# Results for films with (001) faces: mean nearest-neighbour distance and surface energy

The table lists mean nearest-neighbour distance and surface energy for 12 films with (001) faces, calculated with MEAM in LAMMPS.

\begin{tabular}{lrrrr}
\hline
crystal & crystal structure & film & mean nearest-neighbour distance (Å) & surface energy (J/m²) \\
\hline
Al2Ni(001) & Immm & 16.0 Å & 2.54 & 1.1 \\
Cu4Pt(001) & Immm & 13.2 Å & 2.53 & 1.4 \\
AlN(001) & rock salt & 22.2 Å & 2.04 & 1.6 \\
Ni5Pd(001) & P2/m & 6.1 Å & 2.52 & 1.6 \\
NiPt3(001) & C2/c & 6.6 Å & 2.65 & 1.7 \\
Y(001) & fcc & 5.0 Å & 3.30 & 1.7 \\
Ni3Pd2(001) & Immm & 20.3 Å & 2.53 & 1.8 \\
CoPd(001) & Fd-3m & 3.8 Å & 2.49 & 1.9 \\
PtMo(001) & Pmma & 9.8 Å & 2.72 & 2.1 \\
Fe3Ni2(001) & Immm & 6.6 Å & 2.43 & 2.2 \\
NbC(001) & rock salt & 17.9 Å & 2.24 & 2.5 \\
Ti(001) & fcc & 8.1 Å & 2.80 & 2.5 \\
\hline
\end{tabular}

Sorting the entries by surface energy does not produce any clear trend in mean nearest-neighbour distance. Of all entries, Y(001) shows the largest mean nearest-neighbour distance (3.30 Å) and AlN(001) the smallest (2.04 Å).